For 15 point defects in crystals that contain tellurium, the maximum atomic spin moment and maximum gap near the Fermi level were calculated in VASP at the HSE06 level and are listed in the table. Before these calculations, all structures had been relaxed with r2SCAN.

| crystal | crystal structure | defect | max. spin moment of an atom (μB) | max. gap near the Fermi level (eV) |
|---|---|---|---|---|
| MgZnCd2Te4 | Amm2 | Bi-doped, cell of 32 atoms | 0.3 | 0.8 |
| Pb2TeS | R-3m | 14.3% As | 0.1 | 0.7 |
| GeTe | R3m | 6.25% Cr | 3.9 | 0.2 |
| Mg5Te3Se2 | R-3m | Mn-doped, cell of 30 atoms | 4.5 | 1.1 |
| Mg3Te2Se | I-4m2 | 16.7% Mn | 4.5 | 2.7 |
| MgMnTeO6 | P312 | Mn interstitial, cell of 28 atoms | 3.0 | 1.6 |
| SiBiTe3 | – | 16.7% Sn, sheet | 0.2 | 1.0 |
| K2Te | antifluorite | I-doped, cell of 24 atoms | 0.0 | 2.3 |
| ZnCd3Te4 | P-43m | Ga-doped, cell of 32 atoms | 0.1 | 1.0 |
| CdTe | zinc blende | Cd-on-Te antisite, cell of 32 atoms | 0.2 | 1.2 |
| PtTe2 | – | 12.5% P, sheet | 0.2 | 0.2 |
| MgZn6Te2Se5 | R3m | Sb-doped, cell of 42 atoms | 0.4 | 0.7 |
| Li2ZrTeO6 | R3 | V-doped, cell of 40 atoms | 0.3 | 3.1 |
| PbTe | rock salt | V-doped, cell of 32 atoms | 2.7 | 1.4 |
| CaTe2 | Pa-3 | P-doped, cell of 24 atoms | 0.3 | 1.2 |

Crystals that contain selenium (3 of them) average 3.1 μB in maximum atomic spin moment, compared with 0.9 μB for the remaining entries. The maximum gap near the Fermi level and the maximum atomic spin moment show no clear relation in this table.